Crystals that contain sulfur: volume per atom and transverse speed of sound

This table covers 10 crystals that contain sulfur. The volume per atom and transverse speed of sound shown for each were calculated with LDA, with CP2K 2026.2 as the code.

```
crystal,structure,volume per atom (Å³),transverse speed of sound (km/s)
BPS2O2,C2,14.3,4.2
YS,rock salt,19.7,3.2
Ge2TeS,R-3m,21.8,2.9
Sc2GaInS6,Cm,20.4,2.7
SnS2,Fd-3m,22.3,2.6
CuInS2,I-42d,20.3,2.4
InCuSeS,Pmm2,21.9,2.2
Pb2SeS,P4/mmm,25.8,2.1
CdHgS2,P-4m2,24.6,1.6
Cd4Te2SeS,Pm,29.6,1.6
```

The transverse speed of sound and the volume per atom mostly move in opposite directions here. A crystal with a higher transverse speed of sound usually has a smaller volume per atom. The trend does not hold for Ge2TeS and CuInS2. The transverse speed of sound is 2.9 km/s for Ge2TeS and 2.4 km/s for CuInS2, while the volume per atom is 21.8 Å³ for Ge2TeS, which is larger than the 20.3 Å³ of CuInS2.